Here are density of states near the Fermi level and formation energy for 7 crystals of space group P3m1. The calculations used LDA and were carried out in GPAW.

```
crystal    DOS within 0.2 eV of the Fermi level (states/eV per atom)  formation energy (eV/atom)
WMoN2                                                          0.331                       -0.75
LuCoTeSe                                                       0.713                       -0.82
Tl3CoAu                                                        0.405                        0.23
In3NiPd                                                        0.302                       -0.37
AlWMoC                                                         0.572                       -0.10
Ge2PbC3                                                        0.157                        0.93
Si3GeSnC3                                                      0.138                        0.33
```

The density of states near the Fermi level ranges from 0.138 states/eV per atom for Si3GeSnC3 to 0.713 states/eV per atom for LuCoTeSe. The densities of states near the Fermi level mostly run against the formation energies. A crystal with a higher formation energy usually has a lower density of states near the Fermi level. Tl3CoAu and In3NiPd are one exception to this. The formation energy of Tl3CoAu is higher (0.23 eV/atom against -0.37 eV/atom). Its density of states near the Fermi level is higher (0.405 states/eV per atom against 0.302 states/eV per atom).